Crystals of space group P3m1, calculated formation energy, density and density of states near the Fermi level

Below are formation energy, density and density of states near the Fermi level of 9 crystals of space group P3m1, all computed with PBEsol in VASP.

```
crystal       formation energy (eV/atom)  density (g/cm³)  DOS within 0.2 eV of the Fermi level (states/eV per atom)
CaZn2SbP                         -0.5221             4.98                                                        0.1
Si2Ge3C                           0.3414             4.38                                                        0.1
Li2CuN                           -0.2169             3.55                                                        0.1
In2Cu2Ag2Au3                     -0.0643            12.92                                                        0.3
Ga2InBiN2                        -0.0572             7.48                                                        0.2
AlCoIr2                          -0.1579            14.89                                                        1.1
SiPbCO                            0.2013             6.36                                                        0.5
Ta3Re7                            0.1374            19.71                                                        0.9
Fe2Co5Pd3                         0.1158            10.04                                                        1.2
```

The density is mostly higher where the density of states near the Fermi level is higher. Against this tendency, the density of states near the Fermi level of Fe2Co5Pd3 exceeds that of Ta3Re7 (1.2 states/eV per atom against 0.9 states/eV per atom), while its density is lower: 10.04 g/cm³ against 19.71 g/cm³. The density is highest for Ta3Re7, at 19.71 g/cm³, and lowest for Li2CuN, at 3.55 g/cm³.